### Silicon-doped crystals: distance to the site's neighbours, substitution energy and maximum gap near the Fermi level

Table below has 11 silicon-doped crystals. Columns: distance to the site's neighbours, substitution energy and maximum gap near the Fermi level. All values calculated with r2SCAN in VASP 6.6.1.

| crystal | crystal structure | defect | mean distance to neighbours (Å) | substitution energy (eV) | max. gap near the Fermi level (eV) |
|---|---|---|---|---|---|
| GaCuSe2 | I-42d | Si-doped, cell of 32 atoms | 2.452 | 2.1 | 0.40 |
| AlBP2 | P3m1 | Si-doped, cell of 36 atoms | 2.342 | 0.3 | 0.46 |
| BSb | zinc blende | Si-doped, cell of 32 atoms | 2.527 | 1.4 | 0.51 |
| Al2InN3 | P3m1 | Si-doped, cell of 36 atoms | 1.805 | 1.9 | 0.64 |
| Al5B2As5P2 | R3m | Si-doped, cell of 42 atoms | 2.343 | 1.8 | 0.77 |
| Al2Ga4As3P3 | P3m1 | Si-doped, cell of 36 atoms | 2.407 | 2.1 | 1.25 |
| AlAs | zinc blende | Si-doped, cell of 32 atoms | 2.413 | 2.4 | 1.59 |
| Al4GaP5 | Imm2 | Si-doped, cell of 30 atoms | 2.280 | 2.1 | 1.80 |
| ScGaN2 | P3m1 | Si-doped, cell of 36 atoms | 1.800 | 0.1 | 2.38 |
| Al2CdS4 | I-4 | Si-doped, cell of 35 atoms | 2.180 | 3.5 | 3.03 |
| GaAl3N4 | Pm | Si-doped, cell of 32 atoms | 1.785 | 3.4 | 4.00 |

Largest value of distance to the site's neighbours is for Si-doped BSb (2.527 Å). Smallest is for Si-doped GaAl3N4 (1.785 Å). As distance to the site's neighbours goes up, maximum gap near the Fermi level mostly goes down. A few rows do not fit. Not all pairs follow. For Si-doped AlAs, distance to the site's neighbours is 2.413 Å and maximum gap near the Fermi level is 1.59 eV. For Si-doped AlBP2, distance to the site's neighbours is 2.342 Å and maximum gap near the Fermi level is 0.46 eV. So the larger distance to the site's neighbours comes with the larger maximum gap near the Fermi level here. Average distance to the site's neighbours: 1.797 Å over the 3 crystals that contain nitrogen, 2.368 Å over all others. Defect energies are for atoms exchanged with the pure elements. The defects carry no charge.